The table collects rVV10 results from the unnamed code for the mean nearest-neighbour distance, band gap and density of 18 crystals of two elements.

```
crystal  structure  mean nearest-neighbour distance (Å)  band gap (eV)  density (g/cm³)
TaS2           R3m                               2.4995            0.0              6.8
Te2C          R-3c                               1.9304            0.8              4.4
MoTe2     P6_3/mmc                               2.7651            0.7              7.3
Bi2Te3        R-3m                               3.1613            0.2              7.4
GeTe          Pnma                               2.8937            0.6              5.7
WS2            R3m                               2.4402            1.0              7.4
BN        P6_3/mmc                               1.4529            4.1              2.3
Te2C          Cmce                               1.9354            0.3              4.5
AlSe        P6_3mc                               2.4863            1.1              3.4
CO2           R-3c                               1.1720            6.3              1.7
SiS2     CdI2 type                               2.3360            1.3              2.7
GeTe           R3m                               2.8734            0.6              5.7
GaSe        P6_3mc                               2.4957            0.3              4.8
NbF4        I4/mmm                               1.9632            0.0              4.2
GeSe          Pnma                               2.6156            0.8              5.0
HfTe2    CdI2 type                               2.9186            0.0              7.7
MnGa4        Im-3m                               2.4413            0.0              6.2
SnSe2       I4/mcm                               2.6858            0.0              5.7
```

The mean nearest-neighbour distance mostly increases along with the density: a higher density usually comes with a larger mean nearest-neighbour distance. WS2 departs from this trend: its density is higher than that of GeTe (Pnma) (7.4 g/cm³ against 5.7 g/cm³), yet its mean nearest-neighbour distance is smaller (2.4402 Å against 2.8937 Å). The density ranges from 1.7 g/cm³ for CO2 to 7.7 g/cm³ for HfTe2. Crystals that contain carbon, 3 in number, reach a mean density of 3.5 g/cm³, while the others reach 5.5 g/cm³.